### Net spin moments per atom of crystals that contain molybdenum

For 9 crystals that contain molybdenum, the net spin moments per atom shown below come from calculations with PBE, run in CP2K 2026.2. The atoms sit where a prior relaxation with PBEsol placed them. Of all the numbers in the table, only the mean atomic mass is fixed by the formula instead of calculated.

```
crystal,structure,net moment per atom (μB),mean atomic mass (u)
CoMoGe,P-62m,0.4,75.8
GaMo4Se4S4,Cm,0.1,69.0
Ti4MoAs4C,P3m1,0.1,59.9
Zr3CrMo2N6,P3m1,0.2,50.1
HfMo2SiO8,I-4,0.0,43.9
Mo2GeSnO8,P4/mmm,0.0,42.6
BaMoB2O6,R-3,0.0,35.1
NbV2MoO8,Cmmm,0.3,34.9
Cr3MoO8,P2/m,0.6,31.7
```

Knowing the mean atomic mass of a crystal here says little about its net spin moment per atom. Take BaMoB2O6 and NbV2MoO8. Their mean atomic masses almost coincide at 35.1 u and 34.9 u, but their net spin moments per atom, 0.0 μB and 0.3 μB, are clearly apart.

Calculations of this kind cannot tell whether all of these crystals can actually be made, and some of them exist only on paper.